I calculated the density and mean nearest-neighbour distance of 9 crystals of space group R-3m with PET-OMat-S+D3(BJ) in UPET 0.3.1, and the table below lists the results. I took the mean atomic mass from the formula, not from the calculations.

| crystal | mean atomic mass (u) | density (g/cm³) | mean nearest-neighbour distance (Å) |
|---|---|---|---|
| Bi2TeSe2 | 140.7 | 7.8 | 2.95 |
| InBi3S6 | 93.4 | 6.3 | 2.72 |
| Y2Se3 | 82.9 | 5.0 | 2.79 |
| LiGdSe2 | 80.5 | 5.9 | 2.80 |
| Ca2IN | 55.3 | 4.1 | 2.67 |
| ZrRuN2 | 55.1 | 8.8 | 2.18 |
| TaVO4 | 49.3 | 8.2 | 2.08 |
| NiO2 | 30.2 | 4.7 | 1.87 |
| Sc3AlN4 | 27.2 | 4.3 | 2.17 |

I see a tendency for the mean nearest-neighbour distance to be larger where the mean atomic mass is higher. I note InBi3S6 as an exception. Against LiGdSe2, it has the higher mean atomic mass (93.4 u against 80.5 u), while its mean nearest-neighbour distance is smaller (2.72 Å against 2.80 Å). The mean nearest-neighbour distance runs from 1.87 Å for NiO2 up to 2.95 Å for Bi2TeSe2.